## Crystals of space group P4/mmm that contain iodine: band gap and formation energy

This table gives the band gap and formation energy of 15 crystals of space group P4/mmm that contain iodine. The values come from PBEsol calculations run in SIESTA. The mean atomic mass was taken from the formula, not from the calculations.

\begin{tabular}{lrrr}
\hline
crystal & band gap (eV) & mean atomic mass (u) & formation energy (eV/atom) \\
\hline
Cs3RbIBrCl2 & 4.3 & 95 & -2.092 \\
CsKICl & 4.0 & 84 & -1.946 \\
CsRbCa2I6 & 3.6 & 106 & -1.924 \\
CsRbSr2I6 & 3.5 & 116 & -1.952 \\
CsNaICl & 3.4 & 80 & -1.743 \\
BaNa4S2I2 & 2.0 & 61 & -1.445 \\
YBi2IO4 & 1.3 & 87 & -2.035 \\
CsRbPb2I6 & 1.2 & 139 & -1.269 \\
RbAg3IBrCl2 & 0.7 & 86 & -0.706 \\
CsCuICl & 0.6 & 90 & -0.638 \\
CsRbGe2I6 & 0.3 & 113 & -1.151 \\
YTi2S4I & 0.0 & 55 & -1.468 \\
BaNa2IN & 0.0 & 65 & -0.812 \\
NaSnIBr2 & 0.0 & 86 & -1.076 \\
CsSnIBr2 & 0.0 & 108 & -1.491 \\
\hline
\end{tabular}

The 9 crystals that contain caesium have a mean band gap of 2.3 eV. The other crystals have a mean of 0.7 eV. The formation energy mostly falls as the band gap rises. Crystals with a larger band gap usually show a lower formation energy. Against the trend, the formation energy of RbAg3IBrCl2 is higher than that of YTi2S4I, at −0.706 eV/atom against −1.468 eV/atom. This holds although the band gap of RbAg3IBrCl2 is larger, at 0.7 eV against 0.0 eV. CsCuICl and CsSnIBr2 form one more exception. With 0.6 eV, CsCuICl has a larger band gap than CsSnIBr2 with 0.0 eV. Even so, CsCuICl has a higher formation energy, at −0.638 eV/atom against −1.491 eV/atom.